I computed the mean nearest-neighbour distance, maximum zone-centre phonon frequency without LO shift and density for 10 crystals of three elements with LDA, using SIESTA, and collect the results in the following table. The mean atomic mass is not a result of my calculations. It follows directly from the formula.

```
crystal,mean nearest-neighbour distance (Å),"max. phonon at Γ, no LO shift (cm⁻¹)",density (g/cm³),mean atomic mass (u)
HgSO4 (F-43m),1.5893,1147,3.37,49
TaNbC (P-3m1),2.1656,661,11.77,95
TaVS5 (I4mm),2.1989,539,3.08,56
Al4CoRh (P4/mmm),2.4420,418,4.90,45
VAlFe2 (Heusler),2.4222,398,7.20,47
Zr3HfS8 (P-43m),2.5075,392,5.00,59
Sc2SeS2 (P-3m1),2.4250,381,3.02,47
Ga2TeSe (P-6m2),2.4888,304,5.40,87
Mn2FeSb (F-43m),2.5339,257,9.53,72
AlIn2As3 (P-3m1),2.7218,228,6.35,80
```

The maximum zone-centre phonon frequency without LO shift and the mean nearest-neighbour distance tend to move in opposite directions: where the maximum zone-centre phonon frequency without LO shift is higher, the mean nearest-neighbour distance is mostly smaller. The tendency does not hold for Al4CoRh and VAlFe2: although the maximum zone-centre phonon frequency without LO shift of Al4CoRh (418 cm⁻¹) is higher than that of VAlFe2 (398 cm⁻¹), the mean nearest-neighbour distance of Al4CoRh (2.4420 Å) is larger than that of VAlFe2 (2.4222 Å).

Averaged over the 4 crystals that contain sulfur, the maximum zone-centre phonon frequency without LO shift is 615 cm⁻¹. The remaining crystals average 378 cm⁻¹. In this table HgSO4 has the highest maximum zone-centre phonon frequency without LO shift, 1147 cm⁻¹, and AlIn2As3 the lowest, 228 cm⁻¹.